# Computed elastic constant C33, mean nearest-neighbour distance and elastic constant C44 for crystals of space group P4mm that contain iridium

We calculated the elastic constant C33, mean nearest-neighbour distance and elastic constant C44 of 17 crystals of space group P4mm that contain iridium. The calculations used PET-OMat-S and were run in UPET 0.3.1.

| crystal | C33 (GPa) | mean nearest-neighbour distance (Å) | C44 (GPa) |
|---|---|---|---|
| Mn2Ni3Ir3 | 272.60 | 2.559 | 163.34 |
| CuPtIrRu | 296.08 | 2.660 | 122.33 |
| NiIrSi2 | 377.15 | 2.370 | 109.10 |
| TiAlIrRu | 391.89 | 2.626 | 108.32 |
| Al3CoPtIr | 199.65 | 2.561 | 103.75 |
| Al4CoCu2Ir | 202.37 | 2.543 | 101.87 |
| AlGaIrRu | 351.03 | 2.600 | 101.33 |
| TiAlCoIr | 232.05 | 2.575 | 99.29 |
| TiCuIrW | 264.62 | 2.615 | 99.14 |
| TiNiIrRu | 304.79 | 2.583 | 98.12 |
| Al2CuIr | 289.61 | 2.544 | 97.57 |
| Mn3Ir3Sn2 | 191.76 | 2.682 | 89.43 |
| Ag2PtIr3 | 240.85 | 2.736 | 72.17 |
| Ni2Ir2SiGe | 355.90 | 2.357 | 70.02 |
| Ti2Ta2NiIr5 | 407.77 | 2.667 | 68.52 |
| CdCoIrSi | 223.71 | 2.521 | 66.95 |
| TaIrRuGe | 382.54 | 2.642 | 57.91 |

Here the mean nearest-neighbour distance and the elastic constant C44 seem unrelated. Neither tracks the other in a clear way. Mn2Ni3Ir3 and Al2CuIr have nearly the same mean nearest-neighbour distance, 2.559 Å and 2.544 Å. Their elastic constants C44 differ clearly, with 163.34 GPa against 97.57 GPa. Of all crystals in the table, Ag2PtIr3 has the largest mean nearest-neighbour distance and Ni2Ir2SiGe the smallest.